### Crystals of space group C2/m: mean nearest-neighbour distance and density

What follows are calculated mean nearest-neighbour distance and density for 15 crystals of space group C2/m. I did the calculations in VASP at the r2SCAN+D4 level.

| crystal | mean nearest-neighbour distance (Å) | density (g/cm³) |
|---|---|---|
| AlSe | 2.450 | 3.310 |
| Ga2S5 | 2.269 | 3.342 |
| Al3Cu | 2.650 | 4.143 |
| Zn3Bi2S2Cl8 | 2.536 | 4.487 |
| Cd3Bi2S2Cl8 | 2.601 | 4.681 |
| GaSe | 2.451 | 4.838 |
| Ga2Se5 | 2.421 | 5.065 |
| As2Se3 | 2.482 | 5.296 |
| MgZnO2 | 2.093 | 5.355 |
| Hg3Bi2S2Cl8 | 2.589 | 5.662 |
| Se | 2.638 | 5.819 |
| InSe | 2.680 | 5.907 |
| BiS2 | 2.434 | 6.274 |
| BiBr | 2.942 | 6.789 |
| BaBiO3 | 2.262 | 7.923 |

I looked for a trend between density and mean nearest-neighbour distance, but the values look scattered.